## Surface energy, work function and density of states near the Fermi level of films that contain nickel

The table lists surface energy, work function and density of states near the Fermi level for 15 films that contain nickel, calculated with r2SCAN in VASP 6.6.1.

```
crystal        crystal structure    film  surface energy (J/m²)  work function (eV)  DOS within 0.2 eV of the Fermi level (states/eV per atom)
VNi2(100)                   Immm   5.0 Å                  2.896                 4.3                                                       1.30
Ni3S2(0001)                  R32   4.7 Å                  1.438                 5.4                                                       1.16
KNi2Se2(101)              I4/mmm   7.4 Å                  0.404                 4.0                                                       0.94
Ni3Sn(10-10)            P6_3/mmc  13.6 Å                  1.458                 4.5                                                       0.85
NiS(11-20)                   R3m   4.7 Å                  0.760                 5.3                                                       0.74
NbNi4P2(001)            P4_2/mnm   7.0 Å                  2.173                 4.7                                                       0.73
HfNi2Si2(100)             I4/mmm   5.6 Å                  2.424                 4.6                                                       0.69
ThInNi(10-10)              P-62m  12.5 Å                  1.475                 3.1                                                       0.68
Al3Ni2(11-20)              P-3m1   4.0 Å                  1.875                 4.6                                                       0.67
Ni3Sn3Bi(010)                 Cm   8.2 Å                  0.979                 4.5                                                       0.64
LaNi2Ge2(100)             I4/mmm   6.2 Å                  1.411                 3.8                                                       0.56
Al4Ni5Cu(101)             P4/mmm  11.3 Å                  2.467                 4.3                                                       0.51
Li2InNi(110)               F-43m  10.8 Å                  0.952                 3.8                                                       0.45
BeNi(110)              CsCl type   5.5 Å                  2.521                 5.1                                                       0.41
NiSi(010)                   Pmmn   9.8 Å                  1.787                 5.0                                                       0.35
```

The highest density of states near the Fermi level in the table belongs to VNi2(100) (1.30 states/eV per atom), the lowest to NiSi(010) (0.35 states/eV per atom). No clear connection between surface energy and density of states near the Fermi level can be seen among these crystals. For Ni3S2(0001) and LaNi2Ge2(100), the surface energy is nearly equal (1.438 J/m² against 1.411 J/m²), whereas the density of states near the Fermi level differs markedly (1.16 states/eV per atom against 0.56 states/eV per atom).